This section reports the density of states near the Fermi level and mean nearest-neighbour distance of 8 crystals of space group P-6m2. The values were computed at the AM05 level using VASP 6.6.1. Mean atomic masses are taken from the formula of each crystal.

```
crystal    DOS within 0.2 eV of the Fermi level (states/eV per atom)  mean nearest-neighbour distance (Å)  mean atomic mass (u)
Sc2CO                                                           0.08                               2.1790                 29.48
K2Zn2CO                                                         0.25                               2.3839                 39.49
Cu3Au                                                           0.32                               2.5503                 96.90
TaNb4C2N3                                                       0.43                               2.2074                 61.86
W3MoN4                                                          0.48                               2.1686                 87.94
Pt4GePb                                                         0.57                               2.6451                176.69
ZrCrN2                                                          0.57                               2.1263                 42.81
TaPt4Ge                                                         0.69                               2.5941                172.32
```

The mean atomic mass and the mean nearest-neighbour distance tend to increase together. W3MoN4 and K2Zn2CO run against this tendency. W3MoN4 has the higher mean atomic mass (87.94 u against 39.49 u), yet its mean nearest-neighbour distance is smaller (2.1686 Å against 2.3839 Å). ZrCrN2 and Sc2CO likewise do not follow the tendency. With 42.81 u, ZrCrN2 has a higher mean atomic mass than Sc2CO, which reaches 29.48 u. The mean nearest-neighbour distance of ZrCrN2 is nonetheless smaller, at 2.1263 Å against 2.1790 Å. The mean nearest-neighbour distance ranges from 2.1263 Å for ZrCrN2 to 2.6451 Å for Pt4GePb.